# Results for crystals of space group Cm that contain tin: mean nearest-neighbour distance and density

We calculate mean nearest-neighbour distance and density for 14 crystals of space group Cm that contain tin with SevenNet-l3i5, running SevenNet 0.13.0, and list the results below. The mean atomic mass is not a calculated result. It follows directly from the formula.

\begin{tabular}{lrrr}
\hline
crystal & mean nearest-neighbour distance (Å) & density (g/cm³) & mean atomic mass (u) \\
\hline
Si5SnC6 & 1.91 & 4.045 & 27.6 \\
Si11Sn & 2.38 & 2.753 & 35.6 \\
ZnSnO3 & 1.99 & 5.830 & 46.4 \\
Mg2SnSe2O2 & 2.13 & 3.788 & 51.0 \\
W3GeSn2O15 & 1.93 & 6.855 & 52.5 \\
CdSnO3 & 2.11 & 7.091 & 55.8 \\
Al3AgSn & 2.82 & 5.326 & 61.5 \\
SiGe2Sn & 2.48 & 4.768 & 73.0 \\
Hf2Sn2SeS7 & 2.58 & 5.081 & 74.8 \\
Ga2Ni3Sn2 & 2.50 & 7.984 & 79.0 \\
Co3Ni3Sn4Te3S & 2.42 & 7.779 & 88.8 \\
Ga2Pd3Sn2 & 2.63 & 8.511 & 99.4 \\
Ge3Sn5 & 2.63 & 5.458 & 101.4 \\
Ga2Pt3Sn2 & 2.63 & 11.648 & 137.4 \\
\hline
\end{tabular}

The table shows the mean atomic mass mostly following the density: higher density, higher mean atomic mass. ZnSnO3 and SiGe2Sn do not fit the tendency. With the higher density (5.830 g/cm³ against 4.768 g/cm³), ZnSnO3 still has the lower mean atomic mass (46.4 u against 73.0 u). SiGe2Sn has heavier atoms than ZnSnO3 and still comes out less dense. Its atoms take up 25.43 Å³ each, against 13.22 Å³ in ZnSnO3. Since density is mean atomic mass over volume per atom, the extra room decides the comparison. Likewise, the comparison of W3GeSn2O15 with Hf2Sn2SeS7 runs against the tendency. W3GeSn2O15 has the higher density, 6.855 g/cm³ compared with 5.081 g/cm³, but its mean atomic mass of 52.5 u is lower than the 74.8 u we compute for Hf2Sn2SeS7. The larger volume per atom explains why Hf2Sn2SeS7 is less dense than W3GeSn2O15 despite its heavier atoms. The volume per atom is 24.45 Å³ for Hf2Sn2SeS7 and 12.71 Å³ for W3GeSn2O15, and density equals mean atomic mass over volume per atom. Mean density: 9.381 g/cm³ for the 3 crystals that contain gallium, 5.343 g/cm³ for all others.